# Table of minimum direct gap and electron affinity for films with (110) faces

Table below has 11 films with (110) faces. Columns: minimum direct gap and electron affinity. All values calculated with r2SCAN in the unnamed plane-wave code.

| crystal | crystal structure | film | minimum direct gap (eV) | electron affinity (eV) |
|---|---|---|---|---|
| InSb(110) | zinc blende | 14.1 Å | 0.80 | 3.9 |
| SnSeS(110) | – | 8 Å, S at the surface | 1.00 | 5.0 |
| Ge(110) | diamond | 18.3 Å, H-capped | 1.04 | 3.6 |
| CuBSe2(110) | I-42d | 9.3 Å | 1.40 | 3.9 |
| ScAlN2(110) | P4/mmm | 19.3 Å | 1.42 | 2.3 |
| GaAlSb2(110) | I-42d | 4.3 Å | 1.69 | 3.7 |
| AgGaS2(110) | – | 8 Å, S at the surface | 2.16 | 4.1 |
| C(110) | diamond | 13.8 Å, H-capped | 2.41 | 0.6 |
| TlPbI3(110) | Cmcm | 17.5 Å | 2.72 | 3.5 |
| LaNbO4(110) | C2/c | 14.6 Å | 4.39 | 1.0 |
| SrCl2(110) | fluorite | 22.0 Å | 5.36 | 1.1 |

Crystals with a larger electron affinity mostly have a smaller minimum direct gap. Not without exceptions. One case that does not fit: AgGaS2(110) against Ge(110). The electron affinity of AgGaS2(110) is larger (4.1 eV against 3.6 eV). Its minimum direct gap is larger (2.16 eV against 1.04 eV). Minimum direct gap runs from 0.80 eV for InSb(110) up to 5.36 eV for SrCl2(110).